## Bulk modulus and transverse speed of sound of crystals of space group Imma that contain oxygen

The table lists bulk modulus and transverse speed of sound for 14 crystals of space group Imma that contain oxygen. All values were calculated with PBEsol in VASP 6.6.1.

```
crystal   bulk modulus (GPa)  transverse speed of sound (km/s)
YAlO3                  200.4                              4.39
MgScGaO4               161.8                              4.07
ScAlO3                 204.7                              4.64
MgAlGaO4               184.5                              4.48
AlInO3                 196.8                              4.09
Sr3SiO                  51.2                              2.38
MgGaInO4               154.9                              3.47
CdAl2O4                190.1                              4.03
SnSO                    62.8                              2.74
Y2HfTiO7               190.6                              3.99
BaPbO3                 113.5                              2.20
LaGaO3                 178.6                              3.14
SrPbO3                 117.3                              2.42
MgZnGeO4               178.4                              4.00
```

ScAlO3 has the highest transverse speed of sound in the table, at 4.64 km/s. BaPbO3 has the lowest transverse speed of sound, at 2.20 km/s. Bulk modulus and transverse speed of sound tend to move together. Where the bulk modulus is higher, the transverse speed of sound is mostly higher. One exception is Y2HfTiO7 compared with MgScGaO4. The bulk modulus of Y2HfTiO7 is higher (190.6 GPa against 161.8 GPa). Its transverse speed of sound, 3.99 km/s, is still lower than the 4.07 km/s of MgScGaO4. A mean transverse speed of sound of 4.33 km/s holds for the 5 crystals that contain aluminium. The remaining crystals average 3.16 km/s.